# Calculation record: electron mean free path at 300 K, product of resistivity and mean free path, mean nearest-neighbour distance and phonon-limited resistivity at 300 K of crystals that contain titanium

The table lists the calculated electron mean free path at 300 K, product of resistivity and mean free path, mean nearest-neighbour distance and phonon-limited resistivity at 300 K of 11 crystals that contain titanium. All values were obtained with PBEsol in the unnamed code.

| crystal | electron mean free path at 300 K (nm) | resistivity × mean free path (×10⁻¹⁶ Ω m²) | mean nearest-neighbour distance (Å) | resistivity from phonons at 300 K (μΩ cm) |
|---|---|---|---|---|
| TiAl3 (Cmmm) | 10.19 | 11.3 | 2.730 | 12 |
| Ti2AlMo (Heusler) | 3.55 | 12.1 | 2.723 | 37 |
| Ti2RuMo (P4/mmm) | 7.87 | 6.8 | 2.662 | 10 |
| Ti3Ru2W (P4/mmm) | 10.69 | 8.9 | 2.656 | 10 |
| TiZn3 (Fm-3m) | 7.99 | 15.2 | 2.639 | 21 |
| TiNbSiGe (Cmm2) | 3.66 | 13.1 | 2.558 | 43 |
| TiCu4Ag (F-43m) | 2.06 | 10.3 | 2.532 | 58 |
| TiW2N3 (P-6m2) | 4.17 | 12.3 | 2.145 | 33 |
| HfTi2CN2 (I4/mmm) | 3.70 | 8.4 | 2.109 | 25 |
| Ti2N (I4_1/amd) | 6.54 | 18.2 | 2.030 | 31 |
| TiMoN (Imma) | 3.09 | 11.5 | 2.021 | 42 |

As a tendency, the crystals with the higher phonon-limited resistivities at 300 K have the shorter electron mean free paths at 300 K. The tendency does not hold for TiAl3 compared with Ti2RuMo. Although the phonon-limited resistivity at 300 K of TiAl3 is higher, at 12 μΩ cm against 10 μΩ cm, its electron mean free path at 300 K of 10.19 nm is longer than the 7.87 nm of Ti2RuMo.